## Computed values: change in volume per atom and distance to the site's neighbours of point defects in crystals that contain nitrogen

The unnamed code was used with r2SCAN to calculate the change in volume per atom and distance to the site's neighbours of 11 point defects in crystals that contain nitrogen. The table gives the results.

\begin{tabular}{lrrrr}
\hline
crystal & crystal structure & defect & change in volume (\%) & mean distance to neighbours (Å) \\
\hline
MgGeN2 & Pna2\_1 & B-doped, cell of 32 atoms & -3.089 & 1.620 \\
Y3Sc4N7 & R3m & 16.7\% Hf & -1.902 & 2.259 \\
WN & WC type & Ti-doped, cell of 36 atoms & -0.442 & 2.169 \\
Hf5TiN6 & P-3m1 & Ta-doped, cell of 48 atoms & -0.404 & 2.235 \\
Hf3N4 & I-43d & Pd-doped, cell of 28 atoms & 0.455 & 2.394 \\
In5As2P2N & R3m & 12.5\% Se & 1.220 & 2.716 \\
Li2PNO2 & Cmc2\_1 & 25\% C & 2.300 & 1.728 \\
Ge3Sn3N8 & Pm & Sb-doped, cell of 28 atoms & 3.204 & 2.023 \\
MoN & P6\_3mc & La-doped, cell of 32 atoms & 4.568 & 2.403 \\
InN & wurtzite & 12.5\% S & 7.757 & 2.493 \\
B7P2N5 & R3m & 14.3\% Si & 7.907 & 2.024 \\
\hline
\end{tabular}

In5As2P2N with 12.5% Se has the largest distance to the site's neighbours in the table, at 2.716 Å. B-doped MgGeN2 has the smallest, at 1.620 Å. Sorting by the distance to the site's neighbours does not sort the change in volume per atom in any clear way. Compare Sb-doped Ge3Sn3N8 and B7P2N5 with 14.3% Si. Their distance to the site's neighbours is close, at 2.023 Å and 2.024 Å. Their change in volume per atom is far apart, at 3.204 % and 7.907 %.